We calculated outward shift of the neighbours, defect formation energy and gap between filled and empty levels for 8 point defects in crystals that contain cadmium. The method was LDA and the program was the unnamed code. The results are collected in the table below.

| crystal | crystal structure | defect | mean outward shift of neighbours (Å) | defect formation energy (eV) | gap between filled and empty levels (eV) |
|---|---|---|---|---|---|
| YInCdO4 | R3m | In vacancy, cell of 27 atoms | 0.34 | 8.45 | 0.0 |
| Be5CdO6 | Cm | Be vacancy (site 1 of 5), cell of 35 atoms | 0.18 | 8.67 | 0.0 |
| ZnCd3Te4 | P-43m | Cd-on-Zn antisite, cell of 32 atoms | 0.15 | 0.03 | 0.7 |
| Mg3Cd5Te6Se2 | R3m | Cd vacancy (site 5 of 5), cell of 47 atoms | -0.08 | 3.20 | 0.0 |
| Zn3BeCd4Te8 | Pm | Zn-on-Cd antisite (site 2 of 4), cell of 32 atoms | -0.13 | -0.12 | 1.0 |
| Cd7Te2S5 | R3m | Cd vacancy (site 2 of 7), cell of 41 atoms | -0.18 | 2.90 | 0.0 |
| Zn2CdHg2Te5 | Cm | Te vacancy (next to 2 Hg and 2 Zn), cell of 29 atoms | -0.19 | 2.01 | 0.8 |
| MgCdS2 | P3m1 | S vacancy (next to 1 Cd and 3 Mg), cell of 35 atoms | -0.25 | 3.69 | 1.9 |

For most crystals here, the outward shift of the neighbours and the gap between filled and empty levels change in opposite directions. A larger outward shift of the neighbours usually comes with a smaller gap between filled and empty levels. The tendency does not hold everywhere. Take the Cd-on-Zn antisite in ZnCd3Te4 and the Cd vacancy in Cd7Te2S5. The outward shift of the neighbours of the Cd-on-Zn antisite in ZnCd3Te4 is 0.15 Å and that of the Cd vacancy in Cd7Te2S5 is -0.18 Å, so the Cd-on-Zn antisite in ZnCd3Te4 has the larger outward shift of the neighbours. Even so, the gap between filled and empty levels of the Cd-on-Zn antisite in ZnCd3Te4 is larger than that of the Cd vacancy in Cd7Te2S5, 0.7 eV compared with 0.0 eV.

These defect energies are for neutral defects. The atoms that are added or removed are exchanged with the pure elements.